# Point defects in crystals that contain molybdenum: calculated distance to the site's neighbours and change in volume per atom

Listed below are distance to the site's neighbours and change in volume per atom for 9 point defects in crystals that contain molybdenum. None of the values is measured, since all come from PET-MAD-S 1.6+D3(BJ) calculations in UPET 0.3.1.

```json
[
  {"crystal": "WMo3S8", "crystal structure": "Pmm2", "defect": "Se-doped, cell of 24 atoms", "mean distance to neighbours (Å)": 2.508, "change in volume (%)": 0.9},
  {"crystal": "Mo4Te3Se5", "crystal structure": "P3m1", "defect": "Sb-doped, cell of 36 atoms", "mean distance to neighbours (Å)": 2.737, "change in volume (%)": 0.8},
  {"crystal": "Mo4Se3S5", "crystal structure": "P3m1", "defect": "5% As", "mean distance to neighbours (Å)": 2.553, "change in volume (%)": 0.4},
  {"crystal": "MoTeS", "crystal structure": "P-3m1", "defect": "Bi-doped, cell of 24 atoms", "mean distance to neighbours (Å)": 2.851, "change in volume (%)": 0.2},
  {"crystal": "WMoTeS3", "crystal structure": "P3m1", "defect": "I-doped, cell of 24 atoms", "mean distance to neighbours (Å)": 2.730, "change in volume (%)": 0.0},
  {"crystal": "WMoSe2S2", "crystal structure": "Pm", "defect": "P-doped, cell of 24 atoms", "mean distance to neighbours (Å)": 2.423, "change in volume (%)": -0.1},
  {"crystal": "WMoS4", "crystal structure": "P-6m2", "defect": "11.1% V", "mean distance to neighbours (Å)": 2.356, "change in volume (%)": -0.2},
  {"crystal": "MoS2", "crystal structure": "P6_3/mmc", "defect": "Si-doped, cell of 24 atoms", "mean distance to neighbours (Å)": 2.492, "change in volume (%)": -1.1},
  {"crystal": "Mo4SeS7", "crystal structure": "Cm", "defect": "25% Cr", "mean distance to neighbours (Å)": 2.319, "change in volume (%)": -1.3}
]
```

At 2.851 Å, the distance to the site's neighbours of Bi-doped MoTeS is the largest in the set. At 2.319 Å, that of Mo4SeS7 with 25% Cr is the smallest. Where the distance to the site's neighbours is larger, the change in volume per atom is usually larger as well. A counterexample is found in Bi-doped MoTeS and Se-doped WMo3S8. With 2.851 Å against 2.508 Å, Bi-doped MoTeS has the larger distance to the site's neighbours. With 0.2 % against 0.9 %, its change in volume per atom is still smaller than that of Se-doped WMo3S8.